A comparison of work function, surface energy and density of states near the Fermi level in films with (010) faces that contain silicon

The table below lists the work function, surface energy and density of states near the Fermi level of 7 films with (010) faces that contain silicon. All values were calculated with PBE in GPAW.

```json
[
  {"crystal": "CoNiSi2(010)", "crystal structure": "Pmc2_1", "film": "17.5 Å", "work function (eV)": 4.172, "surface energy (J/m²)": 2.9, "DOS within 0.2 eV of the Fermi level (states/eV per atom)": 0.440},
  {"crystal": "VCoSi(010)", "crystal structure": "Pnma", "film": "5.3 Å", "work function (eV)": 4.678, "surface energy (J/m²)": 2.9, "DOS within 0.2 eV of the Fermi level (states/eV per atom)": 1.493},
  {"crystal": "HfCo2WSi2(010)", "crystal structure": "Pmc2_1", "film": "14.1 Å", "work function (eV)": 3.826, "surface energy (J/m²)": 2.7, "DOS within 0.2 eV of the Fermi level (states/eV per atom)": 0.695},
  {"crystal": "W3Si5Ge(010)", "crystal structure": "Imm2", "film": "14.6 Å", "work function (eV)": 4.892, "surface energy (J/m²)": 2.7, "DOS within 0.2 eV of the Fermi level (states/eV per atom)": 0.453},
  {"crystal": "HfPtSi2(010)", "crystal structure": "Pmc2_1", "film": "20.4 Å", "work function (eV)": 3.460, "surface energy (J/m²)": 2.4, "DOS within 0.2 eV of the Fermi level (states/eV per atom)": 0.547},
  {"crystal": "TiIrSi2(010)", "crystal structure": "Pmc2_1", "film": "4.7 Å", "work function (eV)": 4.784, "surface energy (J/m²)": 1.4, "DOS within 0.2 eV of the Fermi level (states/eV per atom)": 0.739},
  {"crystal": "SiGe2Pb(010)", "crystal structure": "Pmn2_1", "film": "8.5 Å", "work function (eV)": 3.945, "surface energy (J/m²)": 0.5, "DOS within 0.2 eV of the Fermi level (states/eV per atom)": 0.291}
]
```

Knowing the work function of a crystal here does not say much about its surface energy.